# Point defects in crystals that contain selenium: defect formation energy, maximum shift of a host atom and gap between filled and empty levels

For 10 point defects in crystals that contain selenium, the table reports the defect formation energy, maximum shift of a host atom and gap between filled and empty levels, computed at the LDA level in CP2K.

\begin{tabular}{lrrrrr}
\hline
crystal & crystal structure & defect & defect formation energy (eV) & max. shift of a host atom (Å) & gap between filled and empty levels (eV) \\
\hline
Al8Te4SeS3 & – & Se-on-Te antisite (site 1 of 2), sheet, cell of 32 atoms & -0.950 & 0.087 & 1.26 \\
Al2TeSe & – & Se-on-Te antisite, sheet, cell of 36 atoms & -0.840 & 0.088 & 1.71 \\
Sb2Te2Se & – & Te-on-Se antisite, sheet, cell of 35 atoms & 0.117 & 0.055 & 0.80 \\
GeSn2Se5S & Cm & Se interstitial, cell of 37 atoms & 0.666 & 1.978 & 0.00 \\
Mo2TeSe3 & P3m1 & Te-on-Se antisite (site 3 of 3), cell of 24 atoms & 0.750 & 0.054 & 0.44 \\
BiSbTe2Se & P1 & Se vacancy (next to 2 Bi and 1 Sb), cell of 29 atoms & 1.474 & 0.343 & 0.30 \\
Cd3Hg3Te4Se2 & Cm & Se vacancy (site 1 of 2), cell of 23 atoms & 2.031 & 1.445 & 0.35 \\
BiSbTeSe2 & – & Sb vacancy, sheet, cell of 19 atoms & 2.540 & 0.271 & 0.00 \\
Ga3InSe4 & P3m1 & Se vacancy (site 2 of 4), cell of 31 atoms & 3.084 & 0.122 & 0.25 \\
MoTeSe & P-6m2 & Mo interstitial, −0.75\% biaxial strain in the (0001) plane, cell of 25 atoms & 3.126 & 1.184 & 0.00 \\
\hline
\end{tabular}

A larger gap between filled and empty levels goes, for most of the crystals, with a lower defect formation energy. The tendency does not hold for the Se vacancy in Cd3Hg3Te4Se2 and the Se interstitial in GeSn2Se5S. Although the gap between filled and empty levels of the Se vacancy in Cd3Hg3Te4Se2 is larger (0.35 eV compared with 0.00 eV), its defect formation energy, 2.031 eV, is higher than that of the Se interstitial in GeSn2Se5S, 0.666 eV. The energies listed refer to neutral defects, for which atoms are exchanged with the pure elements.